# A table of calculated minimum optical phonon frequency and density for crystals that contain boron

Calculations with PET-OMat-S in UPET gave the minimum optical phonon frequency and density for 10 crystals that contain boron, which are tabulated below.

| crystal | structure | min. optical phonon at Γ (cm⁻¹) | density (g/cm³) |
|---|---|---|---|
| Cu4BN2Cl | P4/mmm | 46.3 | 5.534 |
| Al2B3P2N3 | Cm | -138.2 | 3.107 |
| CeB6 | Pm-3m | 141.9 | 4.864 |
| Y3Sc2BN6 | P3m1 | -499.3 | 5.178 |
| MoB | Cmcm | 206.1 | 8.537 |
| CrB4 | Immm | 426.3 | 4.262 |
| Co3PdB2 | Fmm2 | -59.5 | 8.845 |
| B2AsN | P-4m2 | 306.7 | 4.716 |
| Zr2NbMoB8 | Pmmm | 128.8 | 6.560 |
| AlBSb2 | P3m1 | 63.2 | 4.846 |

The highest minimum optical phonon frequency in the table was found for CrB4, at 426.3 cm⁻¹, and the lowest for Y3Sc2BN6, at -499.3 cm⁻¹. The minimum optical phonon frequency and the density did not follow each other in any evident way. Negative entries in the phonon frequency table stood for imaginary frequencies. These indicated that the structure, as given, was not a stable form.